Table of volume per atom, elastic constant C13 and maximum zone-centre phonon frequency without LO shift for crystals of three elements

For 20 crystals of three elements, the volume per atom, elastic constant C13 and maximum zone-centre phonon frequency without LO shift were calculated with SevenNet-0 using SevenNet 0.13.0, and the results are given in the following table.

| crystal | volume per atom (Å³) | C13 (GPa) | max. phonon at Γ, no LO shift (cm⁻¹) |
|---|---|---|---|
| BaTiTe3 (P6_3/mmc) | 32.1 | 22.80 | 129.6 |
| Cd3PbS4 (R3m) | 28.2 | 32.24 | 269.4 |
| Mg3TeS2 (P3m1) | 26.5 | 26.48 | 345.6 |
| Si2Ge3Sn (I-4m2) | 24.1 | 45.53 | 333.8 |
| Au5PdSn6 (P-3m1) | 23.4 | 62.44 | 129.9 |
| Pd3PtTe4 (P-3m1) | 22.4 | 85.14 | 109.5 |
| Hf2CoCu (P4/mmm) | 16.2 | 125.56 | 146.5 |
| VMnAs2 (P-3m1) | 16.1 | 77.48 | 251.6 |
| TiTaCu2 (P-6m2) | 15.3 | 112.80 | 216.4 |
| Nb2GeC (R-3m) | 14.7 | 154.91 | 524.9 |
| Al2GaNi2 (P3m1) | 13.9 | 96.49 | 306.7 |
| Ga2SeO2 (I4/mmm) | 13.6 | 58.91 | 570.0 |
| ThNa2F6 (P-62m) | 13.6 | 28.01 | 442.9 |
| Co3RuSi8 (R-3m) | 13.4 | 156.23 | 376.1 |
| Al4Ni3Ag (P4/mmm) | 13.1 | 132.95 | 374.8 |
| Co2CuAg (R3m) | 13.0 | 50.60 | 279.3 |
| Co4SnP (P-6m2) | 12.2 | 119.62 | 307.0 |
| Ni3PdSi2 (P-3m1) | 11.9 | 158.06 | 372.1 |
| HfGeO4 (P-42_1m) | 11.2 | 144.89 | 788.6 |
| Ta3W2N5 (P-6m2) | 10.7 | 195.32 | 617.8 |

No crystal in the table exceeded Ta3W2N5 in elastic constant C13 (195.32 GPa), and none fell below BaTiTe3 (22.80 GPa). The table showed a tendency for the volume per atom to be smaller in crystals where the elastic constant C13 was higher.

This tendency did not hold for Hf2CoCu and Co2CuAg. Although Hf2CoCu had the higher elastic constant C13 (125.56 GPa against 50.60 GPa), its volume per atom of 16.2 Å³ was larger than the 13.0 Å³ of Co2CuAg. A mean elastic constant C13 of 44.81 GPa was found for the 3 crystals that contain tellurium, against 103.06 GPa for the rest.